### Films with (001) faces: calculated work function and density of states near the Fermi level

Below are work function and density of states near the Fermi level for 11 films with (001) faces. All numbers come from PBE calculations run in SIESTA 5.4.2. Relaxation of the structures was done separately, with PBEsol, before the runs listed here.

\begin{tabular}{lrrrr}
\hline
crystal & crystal structure & film & work function (eV) & DOS within 0.2 eV of the Fermi level (states/eV per atom) \\
\hline
Ta2B(001) & Pbcn & 5.6 Å & 4.065 & 0.841 \\
MnFe2(001) & Fmmm & 17.8 Å & 4.584 & 1.145 \\
Sr2CrO4(001) & I4/mmm & 18.8 Å & 2.174 & 0.384 \\
Pd3B(001) & Pnma & 12.1 Å & 4.824 & 0.381 \\
NiS(001) & rock salt & 4.7 Å & 4.984 & 0.980 \\
TaGe2(001) & Fddd & 4.4 Å & 4.103 & 0.562 \\
Hf2NbN3(001) & Immm & 14.2 Å & 3.080 & 0.438 \\
TiNbN2(001) & I4\_1/amd & 10.7 Å & 2.867 & 0.488 \\
Ta3Si2Ge4(001) & C222 & 13.3 Å & 4.150 & 0.650 \\
W(001) & bcc & 6.3 Å & 3.525 & 1.182 \\
TiW(001) & P2\_1/m & 20.5 Å & 2.732 & 1.259 \\
\hline
\end{tabular}

For these entries, density of states near the Fermi level and work function appear unrelated. At 1.259 states/eV per atom, the density of states near the Fermi level of TiW(001) is the highest in the set, while Pd3B(001) sits at the bottom with 0.381 states/eV per atom.